# Calculated energy above the bulk and band gap for sheets that contain selenium

The table below lists the energy above the bulk and band gap of 11 sheets that contain selenium, calculated with PBE+D3(BJ) in VASP.

| crystal | form | energy above the bulk (J/m²) | band gap (eV) |
|---|---|---|---|
| NbW3Se4S4 | 2 layers | 0.68 | 0.0 |
| NbVSe4 | 2 layers | 0.61 | 0.0 |
| Ti4TeSe3S4 | single layer | 0.53 | 0.0 |
| Zr2TeSeS2 | single layer | 0.42 | 0.0 |
| Hf2SeS3 | 2 layers | 0.42 | 0.8 |
| Bi3Se4 | 2 layers | 0.40 | 0.0 |
| AlAuSe2 | single layer | 0.40 | 0.7 |
| Bi2Se2S | 3 layers | 0.40 | 0.4 |
| PtSn2Se5S | single layer | 0.37 | 1.5 |
| Sb4Se3S3 | 3 layers | 0.32 | 0.2 |
| In6Se5S | single layer | 0.30 | 1.7 |

A larger band gap mostly goes with a lower energy above the bulk in this table. The trend does not hold for every pair. Hf2SeS3 has the larger band gap (0.8 eV against 0.2 eV), yet its energy above the bulk is higher than that of Sb4Se3S3 (0.42 J/m² against 0.32 J/m²). The highest energy above the bulk in the table belongs to NbW3Se4S4, with 0.68 J/m². The lowest belongs to In6Se5S, with 0.30 J/m².